# Crystals that contain yttrium compared by density and mean nearest-neighbour distance

Here we turn to 14 crystals that contain yttrium. Their density and mean nearest-neighbour distance, as calculated with MACE-MPA-0+D3(BJ) in MACE 0.3.16, are listed in the table that follows. We should add that the mean atomic mass does not come from the calculations, since it is fixed by the chemical formula alone.

```
crystal	structure	density (g/cm³)	mean atomic mass (u)	mean nearest-neighbour distance (Å)
Y2Si2O7	C2/m	3.952	31.45	1.75
YSc2AlN4	I-4m2	4.752	32.73	2.17
YAlN2	P-4m2	4.302	35.98	2.02
Y2Sc2AlN5	R-3m	5.103	36.47	2.25
Y2AlGaN4	P2/m	5.961	41.32	2.21
LaYSc2O6	I-42m	5.384	41.37	2.13
Y3Sc2GaN6	P2/m	5.494	42.53	2.25
YGa2N3	P3m1	5.514	45.06	2.01
Y3InN4	C2/m	6.487	54.70	2.40
LaYO3	P-3m1	6.161	55.16	2.35
Ba2YNbO6	Fm-3m	5.957	55.25	2.24
Lu3YO6	R3	8.636	70.98	2.18
La3YI4O4	I4mm	5.963	89.77	2.68
CsYCdSe3	Cmcm	5.138	95.19	2.83
```

We can see a general tendency here: where the mean atomic mass is higher, the density is mostly higher as well. CsYCdSe3 is one case that doesn't fit. Its mean atomic mass of 95.19 u is higher than the 41.32 u of Y2AlGaN4. Its density of 5.138 g/cm³ is lower than the 5.961 g/cm³ of Y2AlGaN4.

The lower density of CsYCdSe3 compared with Y2AlGaN4 comes entirely from the room its atoms occupy, a volume per atom of 30.765 Å³ against 11.510 Å³. This more than offsets the heavier atoms of CsYCdSe3, as density is mean atomic mass over volume per atom. The density is highest for Lu3YO6, where it reaches 8.636 g/cm³, and lowest for Y2Si2O7, where it comes to 3.952 g/cm³.